# How crystals with the cubic Laves structure compare in mean nearest-neighbour distance and density of states near the Fermi level

Calculations with revTPSS in VASP supply the mean nearest-neighbour distance and density of states near the Fermi level of 12 crystals with the cubic Laves structure, which the following table sets side by side.

| crystal | mean nearest-neighbour distance (Å) | DOS within 0.2 eV of the Fermi level (states/eV per atom) |
|---|---|---|
| Au2Bi | 2.974 | 0.2 |
| Au2P | 2.851 | 0.3 |
| CaAl2 | 2.977 | 0.5 |
| SrAl2 | 3.076 | 0.5 |
| BaAl2 | 3.148 | 0.6 |
| CaPd2 | 2.856 | 0.6 |
| CaPt2 | 2.849 | 0.7 |
| ZrCo2 | 2.548 | 1.2 |
| HfCo2 | 2.530 | 1.3 |
| TiCo2 | 2.452 | 1.3 |
| TaCo2 | 2.485 | 1.5 |
| NbCo2 | 2.494 | 1.6 |

BaAl2 has the largest mean nearest-neighbour distance in the table, 3.148 Å, while TiCo2 has the smallest, 2.452 Å. Sort the crystals by density of states near the Fermi level, and their mean nearest-neighbour distances mostly run the other way. With a density of states near the Fermi level of 0.6 states/eV per atom, BaAl2 outranks Au2P at 0.3 states/eV per atom. Its mean nearest-neighbour distance, however, comes out larger: 3.148 Å for BaAl2 against 2.851 Å for Au2P. The mean nearest-neighbour distance climbs steadily down the group, as the series CaAl2 2.977 Å, SrAl2 3.076 Å, BaAl2 3.148 Å shows.